# Table: minimum direct gap and formation energy of crystals of space group C2/m that contain oxygen

Values of minimum direct gap and formation energy were calculated for 11 crystals of space group C2/m that contain oxygen using PBEsol in VASP and are tabulated here.

\begin{tabular}{lrr}
\hline
crystal & minimum direct gap (eV) & formation energy (eV/atom) \\
\hline
Bi4PClO4 & 0.3 & -0.989 \\
ScIn3Cu4O8 & 0.8 & -1.489 \\
VZn2AsO7 & 2.5 & -1.729 \\
LaMg2TaO6 & 3.2 & -2.919 \\
Zr3Si2O10 & 2.9 & -3.053 \\
SrCa3O4 & 3.6 & -2.987 \\
Y2Hf2O7 & 4.5 & -3.595 \\
Sr2ZrHfO6 & 3.8 & -3.459 \\
ThTi2O6 & 3.2 & -3.442 \\
AgAsO2 & 2.1 & -0.726 \\
HfTiGe2O8 & 1.4 & -2.554 \\
\hline
\end{tabular}

Crystals with a higher formation energy tend to have a smaller minimum direct gap, though not without exception. One exception is AgAsO2 compared with ScIn3Cu4O8. Its formation energy of -0.726 eV/atom exceeds the -1.489 eV/atom of ScIn3Cu4O8, while its minimum direct gap of 2.1 eV is larger than the 0.8 eV of ScIn3Cu4O8. The largest and smallest values of formation energy are found for AgAsO2 (-0.726 eV/atom) and Y2Hf2O7 (-3.595 eV/atom) respectively.